The density and band gap of 9 crystals of space group C2/c have been calculated with PBEsol, using Quantum ESPRESSO 7.5. The results are collected in the following table.

```
crystal,density (g/cm³),band gap (eV)
BaCuAgO2,6.64,1.76
La2SeO6,5.92,3.28
TaAsO5,5.77,3.42
CuS,5.08,0.00
AlInSe2,4.99,0.00
Ga2O3,4.81,2.50
LaNbS4,4.40,0.32
Li2TiO3,3.56,2.48
NaScSi2O6,3.21,5.12
```

For BaCuAgO2 a density of 6.64 g/cm³ was obtained, the highest in the set, and for NaScSi2O6 one of 3.21 g/cm³, the lowest. No clear relation between the density and the band gap is seen in this table.